## Crystals of space group P3m1 that contain phosphorus, densities of states near the Fermi level from calculation

Table contents: densities of states near the Fermi level of 10 crystals of space group P3m1 that contain phosphorus, from r2SCAN calculations performed with GPAW 26.7.0. Structural relaxation was performed with PBEsol before the property calculations. Mean atomic masses are derived from the formulae and do not result from the calculations.

| crystal | DOS within 0.2 eV of the Fermi level (states/eV per atom) | mean atomic mass (u) |
|---|---|---|
| GaSb2AsP2 | 0.19 | 75.02 |
| In2PN | 0.10 | 68.66 |
| AlGa3Sb2P2 | 0.03 | 67.70 |
| Ga3BiSbP | 0.08 | 95.15 |
| GaAuAsP | 0.48 | 93.15 |
| Ga2SbP | 0.02 | 73.05 |
| GaB2As2P | 0.09 | 45.36 |
| GaInSbP | 0.13 | 84.32 |
| In2SbP | 0.03 | 95.59 |
| Ga2PN | 0.06 | 46.11 |

- The density of states near the Fermi level ranges from 0.02 states/eV per atom for Ga2SbP to 0.48 states/eV per atom for GaAuAsP.
- No correlation between mean atomic mass and density of states near the Fermi level can be identified from these values.
- For the subset of 3 crystals that contain arsenic, the mean density of states near the Fermi level is 0.25 states/eV per atom. For the remaining crystals it is 0.06 states/eV per atom.